Crystals that contain potassium: mean nearest-neighbour distance, density and formation energy

Calculations with SevenNet-l3i5, run in SevenNet, supplied the mean nearest-neighbour distance, density and formation energy of the 12 crystals that contain potassium collected in the table below. The mean atomic mass shown alongside follows from the formula alone and is not a calculated result.

| crystal | structure | mean nearest-neighbour distance (Å) | density (g/cm³) | formation energy (eV/atom) | mean atomic mass (u) |
|---|---|---|---|---|---|
| K2BiSbTe4 | C2/m | 3.24 | 5.1 | -0.5966 | 114.92 |
| KAg2SbTe4 | I-42m | 2.90 | 5.0 | -0.2702 | 110.87 |
| Cs2Rb3KBr6 | Cmmm | 3.63 | 3.7 | -1.7989 | 86.73 |
| KLaNb2Se6 | P4/mmm | 2.75 | 5.2 | -0.9748 | 83.76 |
| K2WBr3Cl3 | Fmm2 | 2.71 | 3.6 | -1.2706 | 67.57 |
| KTa3O8 | Pmmn | 1.95 | 6.1 | -2.7745 | 59.16 |
| K5LiSe3 | P-62m | 2.95 | 2.3 | -1.0317 | 48.82 |
| K3SbS4 | I-43m | 2.69 | 2.5 | -0.9078 | 45.91 |
| K2TaNbO6 | I4mm | 2.13 | 5.6 | -2.5549 | 44.80 |
| K2AgF4 | C2/m | 2.34 | 3.5 | -2.1262 | 37.44 |
| K6TaNbO16 | C2 | 1.86 | 3.3 | -1.4145 | 31.85 |
| K2NaAlF6 | Fm-3m | 2.10 | 2.9 | -3.2467 | 24.22 |

Broadly speaking, a higher formation energy goes hand in hand with a higher mean atomic mass in this table. The comparison between K3SbS4 and Cs2Rb3KBr6 breaks the pattern. The formation energy is -0.9078 eV/atom for K3SbS4 and -1.7989 eV/atom for Cs2Rb3KBr6, but the mean atomic mass of K3SbS4, 45.91 u, is lower than the 86.73 u found for Cs2Rb3KBr6. K2NaAlF6 has the lowest formation energy in the table (-3.2467 eV/atom), and KAg2SbTe4 the highest (-0.2702 eV/atom). Taken as a group, the 3 crystals that contain antimony reach an average formation energy of -0.5915 eV/atom, whereas the rest average -1.9103 eV/atom.